## Data on crystals of three elements: formation energy and mean nearest-neighbour distance

For 10 crystals of three elements, the formation energy and mean nearest-neighbour distance given here were obtained from PBEsol calculations carried out with VASP. The mean atomic mass is fixed by the formula of each crystal and is therefore not a calculated quantity.

| crystal | formation energy (eV/atom) | mean atomic mass (u) | mean nearest-neighbour distance (Å) |
|---|---|---|---|
| CaBeO2 (I-42d) | −2.7831 | 20.27 | 1.83 |
| HfWO4 (P2_1) | −2.6464 | 71.05 | 2.05 |
| TaGaO2 (R-3m) | −1.7619 | 70.67 | 2.14 |
| Zr2MoN3 (I4/mmm) | −1.4161 | 53.40 | 2.19 |
| YSc5N6 (C2/m) | −2.0236 | 33.14 | 2.22 |
| Si8GeC (R3m) | 0.1987 | 30.93 | 2.22 |
| Cr3GeP (P-42_1m) | 0.0739 | 51.92 | 2.27 |
| Fe3NiAs4 (Pm) | −0.3344 | 65.74 | 2.30 |
| NiMo6S8 (R-3) | −0.6779 | 59.39 | 2.34 |
| NiAg2Sn (P4/nmm) | −0.0596 | 98.29 | 2.69 |

- The formation energy and the mean nearest-neighbour distance tend to rise together: where the formation energy is higher, the mean nearest-neighbour distance is mostly larger too.
- This is not without exceptions. Si8GeC, whose formation energy of 0.1987 eV/atom is higher than that of NiMo6S8 (−0.6779 eV/atom), has a mean nearest-neighbour distance of 2.22 Å, which is smaller than the 2.34 Å of NiMo6S8.
- A mean formation energy of −2.3971 eV/atom is found for the 3 crystals that contain oxygen, against −0.6056 eV/atom for all other entries.
- The formation energy is highest for Si8GeC, at 0.1987 eV/atom, and lowest for CaBeO2, at −2.7831 eV/atom.